**Crystals that contain aluminium compared by effective hole mass, mean nearest-neighbour distance and density**

The 11 crystals that contain aluminium in this table are compared by effective hole mass, mean nearest-neighbour distance and density. The calculations used PBE+D3(BJ) and were run in ABINIT 10.8.3.

```
crystal              hole mass (mₑ)  mean nearest-neighbour distance (Å)  density (g/cm³)
Al2SeS (P-6m2)                 0.51                                 2.38            2.985
AlGa3Te2SeS (P3m1)             0.35                                 2.51            4.708
Al3GaTe2SeS (P3m1)             0.28                                 2.51            4.051
AlInS3 (Cm)                    0.78                                 2.40            3.815
Al4TeSe2S (P3m1)               0.31                                 2.47            3.517
MgAl2SiO6 (P-3m1)              1.28                                 1.80            3.308
Al3SbAs2 (P3m1)                0.24                                 2.49            3.944
Al2Ga2Te2SeS (P3m1)            0.31                                 2.51            4.367
Al4Se3S (P3m1)                 0.45                                 2.42            3.289
AlGaSbP (Pmm2)                 0.16                                 2.46            4.264
Al4Te2SeS (Cm)                 0.39                                 2.46            3.689
```

No crystal in the table exceeds the effective hole mass of MgAl2SiO6, which is 1.28 mₑ, and none falls below that of AlGaSbP, which is 0.16 mₑ. With some exceptions, the crystals with larger mean nearest-neighbour distances are those with smaller effective hole masses. Compare AlGa3Te2SeS (mean nearest-neighbour distance 2.51 Å, effective hole mass 0.35 mₑ) with AlGaSbP (mean nearest-neighbour distance 2.46 Å, effective hole mass 0.16 mₑ). The mean nearest-neighbour distance is larger for AlGa3Te2SeS, but the effective hole mass is larger, contrary to the tendency. The 4 crystals that contain gallium have a mean effective hole mass of 0.28 mₑ. For the others the mean is 0.57 mₑ.